For this exercise we computed the mean nearest-neighbour distance and surface energy of 8 films with (101) faces with PET-OMat-S, using UPET, and collected the results in the following table.

<table>
<tr><th>crystal</th><th>crystal structure</th><th>film</th><th>mean nearest-neighbour distance (Å)</th><th>surface energy (J/m²)</th></tr>
<tr><td>RuSn2(101)</td><td>I4/mcm</td><td>10.6 Å</td><td>2.73</td><td>0.9</td></tr>
<tr><td>Nb4Sn3(101)</td><td>I4/mmm</td><td>3.5 Å</td><td>2.72</td><td>1.5</td></tr>
<tr><td>WMo8(101)</td><td>I4/mmm</td><td>8.9 Å</td><td>2.62</td><td>3.1</td></tr>
<tr><td>Zr2Ni(101)</td><td>I4/mcm</td><td>6.0 Å</td><td>2.60</td><td>1.6</td></tr>
<tr><td>BaAlGeF(101)</td><td>P4/nmm</td><td>15.5 Å</td><td>2.60</td><td>0.6</td></tr>
<tr><td>SrRh2Ge2(101)</td><td>I4/mmm</td><td>7.9 Å</td><td>2.56</td><td>1.1</td></tr>
<tr><td>KNi2Se2(101)</td><td>I4/mmm</td><td>7.4 Å</td><td>2.51</td><td>0.3</td></tr>
<tr><td>ZrHfN2(101)</td><td>I4_1/amd</td><td>8.1 Å</td><td>2.15</td><td>1.7</td></tr>
</table>

- Of all the crystals here, RuSn2(101) has the largest mean nearest-neighbour distance (2.73 Å), while ZrHfN2(101) has the smallest (2.15 Å).
- Knowing the mean nearest-neighbour distance of a crystal here tells you little about its surface energy, since the two show no clear connection.
- With mean nearest-neighbour distances of 2.62 Å and 2.60 Å, WMo8(101) and Zr2Ni(101) are practically alike in this respect, but their surface energies of 3.1 J/m² and 1.6 J/m² are clearly apart.